### Formation energy and band gap for crystals that contain selenium

For 10 crystals that contain selenium, ABINIT calculations at the PBE level give the formation energy and band gap shown below. The mean atomic mass is not a calculated result. It follows from the formula.

```
crystal,structure,formation energy (eV/atom),band gap (eV),mean atomic mass (u)
Mg5TeSe2S2,I-4m2,-1.227,1.830,47.1
Mg4CdSe5,R3m,-1.126,1.633,60.4
Mg2Cd6Se5S3,Cm,-0.799,0.914,75.9
NaBiSeS,R3m,-0.744,1.278,85.8
Pb2SeS,R-3m,-0.557,0.440,131.4
NbSe4,P4/mcc,-0.544,0.000,81.8
TaNbSe8,P422,-0.524,0.000,90.6
ZnCd3Hg2Se5S,P3m1,-0.478,0.000,102.6
Pb5Te3SeS,I4mm,-0.439,0.517,153.0
Hg6TeSe2S3,P3m1,-0.149,0.000,132.1
```

Crystals with a larger band gap mostly have a lower formation energy. Compare Pb5Te3SeS with NbSe4. With 0.517 eV, Pb5Te3SeS has the larger band gap (against 0.000 eV), yet its formation energy of -0.439 eV/atom is higher than the -0.544 eV/atom of NbSe4. The 3 crystals that contain magnesium have a mean band gap of 1.459 eV. The others average 0.319 eV.